A table of minimum direct gaps for crystals that contain magnesium

I ran LDA calculations in Quantum ESPRESSO for 7 crystals that contain magnesium, and the table below gives the minimum direct gaps that came out of them. Before these calculations, the structures were relaxed with HSE06. The mean atomic mass follows from the formula of each crystal and is not one of the calculated results.

| crystal | structure | minimum direct gap (eV) | mean atomic mass (u) |
|---|---|---|---|
| MgSiO3 | R-3 | 6.35 | 20.08 |
| MgSiO3 | Cmcm | 5.17 | 20.08 |
| MgTiO3 | R3c | 3.65 | 24.03 |
| Mg2AsP7 | P1 | 0.55 | 34.04 |
| MgZn2CdS4 | I-42m | 1.79 | 49.46 |
| MgSiAs2 | I-42d | 1.13 | 50.56 |
| MgAg2GeSe2S2 | Fmm2 | 0.24 | 66.84 |

The mean atomic mass tends to move opposite to the minimum direct gap, in the sense that crystals whose minimum direct gap is larger mostly have a lower mean atomic mass. Not every pair fits, though. MgZn2CdS4 has a minimum direct gap of 1.79 eV and Mg2AsP7 one of 0.55 eV, so MgZn2CdS4 is the one with the larger minimum direct gap, and still its mean atomic mass of 49.46 u is higher than the 34.04 u of Mg2AsP7. Averaged over the 3 crystals that contain oxygen, the minimum direct gap is 5.06 eV, compared with 0.93 eV for the rest. Of all the crystals in the table, MgSiO3 (R-3) has the largest minimum direct gap, at 6.35 eV, while MgAg2GeSe2S2 has the smallest, at 0.24 eV.